For 12 films that contain aluminium, the table shows the minimum direct gap, electron affinity and ionisation energy. These were obtained from r2SCAN calculations in VASP. Before these calculations, the structures were relaxed with PBEsol.

| crystal | crystal structure | film | minimum direct gap (eV) | electron affinity (eV) | ionisation energy (eV) |
|---|---|---|---|---|---|
| Al2InP3(010) | Imm2 | 5.9 Å | 0.95 | 5.155 | 5.8 |
| InAlSb2(11-20) | R3m | 6.7 Å | 0.46 | 4.716 | 4.9 |
| Al3AsP2(11-20) | P3m1 | 9.8 Å | 1.33 | 4.641 | 5.8 |
| AlGa3As2P2(11-20) | R3m | 7.9 Å | 1.82 | 4.124 | 5.5 |
| AlGaPN(11-20) | P3m1 | 5.2 Å | 1.70 | 4.039 | 5.6 |
| InAlN2(010) | Pna2_1 | 16.6 Å | 1.77 | 4.019 | 5.8 |
| AlB2PN2(100) | Imm2 | 5.3 Å | 0.96 | 3.902 | 4.5 |
| AlAgSeS(010) | Cc | 12.2 Å | 2.25 | 3.878 | 6.0 |
| AlAgS2(110) | I-42d | 9.9 Å | 2.55 | 3.802 | 6.3 |
| La2ScAlO6(11-20) | R-3 | 11.1 Å | 4.37 | 1.919 | 6.2 |
| AlBiO3(11-20) | R3c | 5.4 Å | 3.03 | 1.850 | 4.7 |
| ScAl2N3(10-10) | – | 8 Å, Sc at the surface | 2.08 | 1.741 | 3.7 |

The electron affinity ranges from 1.741 eV for ScAl2N3(10-10) to 5.155 eV for Al2InP3(010). The table shows an inverse link. A larger minimum direct gap mostly comes with a smaller electron affinity. Compare AlGa3As2P2(11-20) with AlB2PN2(100). The minimum direct gap is larger for AlGa3As2P2(11-20) (1.82 eV) than for AlB2PN2(100) (0.96 eV). Still, the electron affinity of AlGa3As2P2(11-20) is larger, at 4.124 eV against 3.902 eV. The 3 crystals that contain indium have a mean electron affinity of 4.630 eV. For the others, the mean is 3.322 eV.